Calculation record: effective electron mass and volume per atom of crystals of two elements

For 7 crystals of two elements, the effective electron mass and volume per atom were calculated with PBE, using SIESTA, and are listed below.

| crystal | structure | electron mass (mₑ) | volume per atom (Å³) |
|---|---|---|---|
| Al2O3 | R-3c | 0.371 | 8.801 |
| AlF3 | ReO3 type | 0.611 | 12.161 |
| Ge3N4 | P6_3/m | 0.216 | 13.004 |
| GeO2 | P3_221 | 0.433 | 14.032 |
| TiO2 | P6_222 | 1.186 | 20.013 |
| TiO2 | Fd-3m | 0.932 | 24.525 |
| TiO2 | C222_1 | 0.999 | 24.649 |

As a tendency, the crystals with the larger volumes per atom also have the larger effective electron masses. Compared with Al2O3, Ge3N4 has a larger volume per atom (13.004 Å³ against 8.801 Å³) but an effective electron mass that is smaller (0.216 mₑ against 0.371 mₑ). This pair runs against the tendency. The 3 crystals that contain titanium have a mean volume per atom of 23.062 Å³, the others a mean of 11.999 Å³.